The following 11 films with (100) faces were calculated with PBEsol in Quantum ESPRESSO 7.5, and the table gives their ionisation energy, electron affinity and band gap.

| crystal | crystal structure | film | ionisation energy (eV) | electron affinity (eV) | band gap (eV) |
|---|---|---|---|---|---|
| ZrGeO4(100) | Cmmm | 6.5 Å | 7.9 | 6.2 | 1.8 |
| Al2Ga2InP5(100) | I-4m2 | 5.9 Å | 5.3 | 5.1 | 0.2 |
| PbS2(100) | I4/mcm | 12.1 Å | 4.7 | 4.4 | 0.3 |
| CuAgS(100) | Cmcm | 7.8 Å | 5.5 | 4.1 | 1.4 |
| Pb3TeSeS(100) | I4mm | 6.5 Å | 4.5 | 4.1 | 0.4 |
| Pb4TeSe2S(100) | I4/mmm | 15.4 Å | 4.3 | 4.0 | 0.3 |
| MgZnHgTe3(100) | Imm2 | 8.9 Å | 5.2 | 3.9 | 1.3 |
| TaNbO5(100) | Pmn2_1 | 5.8 Å | 6.2 | 3.9 | 2.3 |
| Ga2In3P5(100) | C2 | 9.0 Å | 4.7 | 3.6 | 1.0 |
| CaLi2GeO4(100) | I-42m | 5.1 Å | 6.9 | 3.4 | 3.5 |
| YSc2InN4(100) | I4/mmm | 7.0 Å | 3.8 | 2.8 | 1.0 |

There is a tendency for the band gap to be larger in crystals whose ionisation energy is higher, with some exceptions. A counterexample is Al2Ga2InP5(100) against YSc2InN4(100): its ionisation energy is higher (5.3 eV against 3.8 eV), but its band gap of 0.2 eV is smaller than the 1.0 eV of YSc2InN4(100). The mean ionisation energy is 7.0 eV over the 3 crystals that contain oxygen and 4.8 eV over all other entries.